## Density, volume per atom and degree of spin polarisation near the Fermi level for a set of crystals with the rock-salt structure

Calculated density, volume per atom and degree of spin polarisation near the Fermi level are given for 6 crystals with the rock-salt structure, using PBEsol as implemented in GPAW. Mean atomic mass is derived from composition, not from the calculations.

```
crystal,density (g/cm³),volume per atom (Å³),degree of spin polarisation (%),mean atomic mass (u)
CrC,6.490,8.19,37,32.0
FeSi,5.481,12.71,61,42.0
CrP,4.959,13.89,41,41.5
VSe,6.110,17.65,83,65.0
FeTe,8.026,18.98,76,91.7
CeTe,7.351,30.24,74,133.9
```

Among all entries, CeTe has the largest volume per atom at 30.24 Å³, while CrC has the smallest at 8.19 Å³. In general, mean atomic mass and volume per atom rise together in this set. This does not hold for FeSi and CrP: FeSi has the higher mean atomic mass (42.0 u against 41.5 u), but its volume per atom is smaller (12.71 Å³ against 13.89 Å³).